Table of density and volume per atom for crystals of space group P6_3/mmc

For 13 crystals of space group P6_3/mmc we calculated the density and volume per atom with LDA in Quantum ESPRESSO 7.5, and the results are gathered in the table below. Unlike the other columns, the mean atomic mass comes straight from the formula rather than from the calculations.

| crystal | mean atomic mass (u) | density (g/cm³) | volume per atom (Å³) |
|---|---|---|---|
| BN | 12.4 | 2.36 | 8.7 |
| LiNbO2 | 33.0 | 5.99 | 9.1 |
| Ti2GeC | 45.1 | 5.90 | 12.7 |
| YMg2 | 45.8 | 3.09 | 24.7 |
| Ti2Ga | 55.2 | 6.09 | 15.0 |
| CaSe | 59.5 | 3.32 | 29.8 |
| NbS | 62.5 | 5.75 | 18.1 |
| YAuO2 | 79.5 | 8.39 | 15.7 |
| Ag | 107.9 | 11.17 | 16.0 |
| Sn | 118.7 | 5.83 | 33.8 |
| SrPtAs | 119.2 | 8.80 | 22.5 |
| La | 138.9 | 7.05 | 32.7 |
| Au | 197.0 | 19.78 | 16.5 |

Of all the crystals in the table, Au has the highest density at 19.78 g/cm³, while BN has the lowest at 2.36 g/cm³. As a rule of thumb for this table, a higher density goes along with a higher mean atomic mass, though not in every case. LiNbO2 and CaSe break the pattern: LiNbO2 has the higher density of the two (5.99 g/cm³ versus 3.32 g/cm³), and still its mean atomic mass (33.0 u) is lower than that of CaSe (59.5 u). Although the atoms of CaSe are heavier, it is the less dense of the two because they take up more room, with a volume per atom of 29.8 Å³ against 9.1 Å³ for LiNbO2. Since density is the mean atomic mass divided by the volume per atom, this explains the difference. The same happens with Ti2Ga and Sn: although the density of Ti2Ga is higher (6.09 g/cm³ compared with 5.83 g/cm³), the mean atomic mass of Ti2Ga is lower, at 55.2 u against 118.7 u for Sn. The comparison between Sn and Ti2Ga shows that heavier atoms do not guarantee a higher density. In Sn the volume per atom is 33.8 Å³ against 15.0 Å³, which is enough to make it the less dense crystal, as density is mean atomic mass over volume per atom.